Listed below are the longitudinal speed of sound, shear modulus and density of 11 crystals of two elements. All values were obtained from calculations with r2SCAN in the unnamed code.

| crystal | longitudinal speed of sound (km/s) | shear modulus (GPa) | density (g/cm³) |
|---|---|---|---|
| HfBe5 (P6/mmm) | 7.10 | 130 | 6.11 |
| PdSi (Pnma) | 5.82 | 70 | 7.56 |
| SiGe3 (P-4m2) | 5.83 | 60 | 4.63 |
| YH2 (fluorite) | 6.13 | 57 | 4.29 |
| CaPd5 (P6/mmm) | 4.76 | 54 | 8.85 |
| Nb2Si (CdI2 type) | 5.68 | 46 | 6.68 |
| AgAu3 (Cu3Au type) | 3.22 | 24 | 16.66 |
| LaMg2 (cubic Laves) | 4.24 | 22 | 3.66 |
| BaTe (rock salt) | 3.31 | 18 | 4.99 |
| HgSe (zinc blende) | 2.95 | 14 | 7.85 |
| LiGa2 (fluorite) | 3.26 | 7 | 4.75 |

For most entries, a higher longitudinal speed of sound is accompanied by a higher shear modulus. This does not hold for YH2 and PdSi. The longitudinal speed of sound of YH2 is higher (6.13 km/s against 5.82 km/s), but its shear modulus is lower (57 GPa against 70 GPa). The tendency is also not followed by BaTe and AgAu3. For BaTe, the longitudinal speed of sound (3.31 km/s) is higher than for AgAu3 (3.22 km/s), but the shear modulus (18 GPa) is lower than for AgAu3 (24 GPa).